Table of calculated mean nearest-neighbour distance and density: crystals of three elements

This table gives calculated values, not measured ones: the mean nearest-neighbour distance and density of 9 crystals of three elements, obtained with PBE in VASP.

<table>
<tr><th>crystal</th><th>structure</th><th>mean nearest-neighbour distance (Å)</th><th>density (g/cm³)</th></tr>
<tr><td>Li6AlIn5</td><td>P3m1</td><td>2.883</td><td>4.5</td></tr>
<tr><td>Mn2CoPd</td><td>P-6m2</td><td>2.559</td><td>8.2</td></tr>
<tr><td>TaNbP2</td><td>C2/m</td><td>2.461</td><td>8.4</td></tr>
<tr><td>Si2SnSe6</td><td>C2</td><td>2.341</td><td>4.1</td></tr>
<tr><td>TaWC2</td><td>Imma</td><td>2.208</td><td>14.9</td></tr>
<tr><td>Si9GeC2</td><td>P3m1</td><td>2.159</td><td>2.8</td></tr>
<tr><td>Nb4CN2</td><td>I4/mmm</td><td>2.153</td><td>8.0</td></tr>
<tr><td>HfSiC2</td><td>R3m</td><td>1.976</td><td>7.2</td></tr>
<tr><td>AlGaO3</td><td>Cm</td><td>1.843</td><td>4.7</td></tr>
</table>

Across these crystals, knowing the density tells little about the mean nearest-neighbour distance.